**Mean nearest-neighbour distance and c-axis lattice thermal conductivity at 300 K of selected crystals that contain sulfur**

For 10 crystals that contain sulfur, the mean nearest-neighbour distance and c-axis lattice thermal conductivity at 300 K given below were computed with UPET at the PET-OMAD-S+D3(BJ) level. The mean atomic mass is not a computed quantity but follows directly from the chemical formula.

```json
[
  {"crystal": "Mg8Se5S3", "structure": "I4/mmm", "mean atomic mass (u)": 42.8, "mean nearest-neighbour distance (Å)": 2.6262, "c-axis lattice thermal conductivity at 300 K (W/(m K))": 9.3},
  {"crystal": "Cd5Te2Se2S", "structure": "R3m", "mean atomic mass (u)": 100.7, "mean nearest-neighbour distance (Å)": 2.6082, "c-axis lattice thermal conductivity at 300 K (W/(m K))": 2.0},
  {"crystal": "La2SO2", "structure": "P-3m1", "mean atomic mass (u)": 68.4, "mean nearest-neighbour distance (Å)": 2.4897, "c-axis lattice thermal conductivity at 300 K (W/(m K))": 5.1},
  {"crystal": "Mg2Cd2TeS3", "structure": "R3m", "mean atomic mass (u)": 62.2, "mean nearest-neighbour distance (Å)": 2.4824, "c-axis lattice thermal conductivity at 300 K (W/(m K))": 0.9},
  {"crystal": "MgCdS2", "structure": "P3m1", "mean atomic mass (u)": 50.2, "mean nearest-neighbour distance (Å)": 2.4432, "c-axis lattice thermal conductivity at 300 K (W/(m K))": 7.5},
  {"crystal": "Zn5Te2Se2S", "structure": "R3m", "mean atomic mass (u)": 77.2, "mean nearest-neighbour distance (Å)": 2.4170, "c-axis lattice thermal conductivity at 300 K (W/(m K))": 6.8},
  {"crystal": "ZnCd2S3", "structure": "I-4m2", "mean atomic mass (u)": 64.4, "mean nearest-neighbour distance (Å)": 2.4060, "c-axis lattice thermal conductivity at 300 K (W/(m K))": 7.5},
  {"crystal": "MgZnHgS3", "structure": "P3m1", "mean atomic mass (u)": 64.4, "mean nearest-neighbour distance (Å)": 2.3743, "c-axis lattice thermal conductivity at 300 K (W/(m K))": 0.4},
  {"crystal": "Zn3SeS2", "structure": "P3m1", "mean atomic mass (u)": 56.5, "mean nearest-neighbour distance (Å)": 2.3138, "c-axis lattice thermal conductivity at 300 K (W/(m K))": 16.7},
  {"crystal": "Be2SeS", "structure": "I-42d", "mean atomic mass (u)": 32.3, "mean nearest-neighbour distance (Å)": 2.1109, "c-axis lattice thermal conductivity at 300 K (W/(m K))": 69.2}
]
```

Among the crystals considered, Be2SeS has the highest c-axis lattice thermal conductivity at 300 K (69.2 W/(m K)), while MgZnHgS3 has the lowest (0.4 W/(m K)). The c-axis lattice thermal conductivity at 300 K generally runs counter to the mean atomic mass, being lower in crystals whose mean atomic mass is higher. One departure from the trend concerns Zn5Te2Se2S and Mg2Cd2TeS3: the mean atomic mass of Zn5Te2Se2S is higher (77.2 u versus 62.2 u), yet its c-axis lattice thermal conductivity at 300 K (6.8 W/(m K)) is higher than that of Mg2Cd2TeS3 (0.9 W/(m K)).